### Results for films that contain iodine: ionisation energy, surface energy, band gap and electron affinity

Using GPAW, the ionisation energy, surface energy, band gap and electron affinity of 8 films that contain iodine were calculated with LDA. The results are tabulated below.

```
crystal,crystal structure,film,ionisation energy (eV),surface energy (J/m²),band gap (eV),electron affinity (eV)
CsICl2(11-20),R-3m,6.0 Å,6.2,0.1,2.17,4.02
Hg2AsI(11-20),R3m,4.4 Å,5.8,0.2,2.00,3.80
Cs2ICl(11-20),R-3m,10.0 Å,5.3,0.2,3.60,1.68
K2ICl(11-20),R-3m,6.8 Å,5.5,0.3,3.51,1.98
Sn2AsI(11-20),R-3m,4.2 Å,4.6,0.4,0.72,3.90
InAgAsI(11-20),R3m,6.5 Å,5.5,0.4,0.91,4.58
BiSeI(010),Pnma,6.3 Å,5.6,0.5,1.13,4.46
ZnCdSb3I(010),Cc,15.0 Å,5.0,0.7,0.38,4.58
```

At the top of the range in surface energy stands ZnCdSb3I(010) with 0.7 J/m². At the bottom stands CsICl2(11-20) with 0.1 J/m². Crystals with a higher surface energy mostly have a smaller band gap. One exception is given by Cs2ICl(11-20) and CsICl2(11-20), with values of surface energy of 0.2 J/m² and 0.1 J/m² and values of band gap of 3.60 eV and 2.17 eV. Here the crystal with the higher surface energy, Cs2ICl(11-20), has the larger band gap.